**Worked example: maximum atomic spin moment and work function of films that contain oxygen**

The maximum atomic spin moment and work function of 11 films that contain oxygen were calculated with r2SCAN. The program was the unnamed code. The results are in the table. The structures used here come from an earlier relaxation with PBEsol.

| crystal | crystal structure | film | max. spin moment of an atom (μB) | work function (eV) |
|---|---|---|---|---|
| Eu3Y2O5(110) | – | 9 Å, Y at the surface | 6.71 | 3.44 |
| Sr3Fe2O5(010) | Immm | 7.6 Å | 3.05 | 1.73 |
| VMnO4(100) | Cmmm | 12.6 Å | 2.67 | 6.59 |
| CdCoO2(10-10) | R-3m | 5.3 Å | 2.49 | 4.06 |
| V2SO3(100) | – | 9 Å, S at the surface | 1.14 | 6.11 |
| NbVO4(110) | I4_1md | 7.0 Å | 1.13 | 5.53 |
| VO2(100) | – | 11 Å, O at the surface | 1.06 | 5.96 |
| HfVO4(001) | P2_1 | 14.9 Å | 0.90 | 2.90 |
| BaSrVO4(001) | – | 13 Å, Ba at the surface | 0.78 | 1.24 |
| TiVO4(100) | P-42_1m | 4.6 Å | 0.71 | 5.49 |
| Ti9N2O7(10-11) | – | 7 Å, N at the surface | 0.22 | 3.69 |

In this table, knowing the work function does not tell us much about the maximum atomic spin moment. Now group the crystals. Those that contain vanadium number 7. Their maximum atomic spin moment averages 1.20 μB, against 3.12 μB for the others. The maximum atomic spin moment ranges from 0.22 μB for Ti9N2O7(10-11) to 6.71 μB for Eu3Y2O5(110).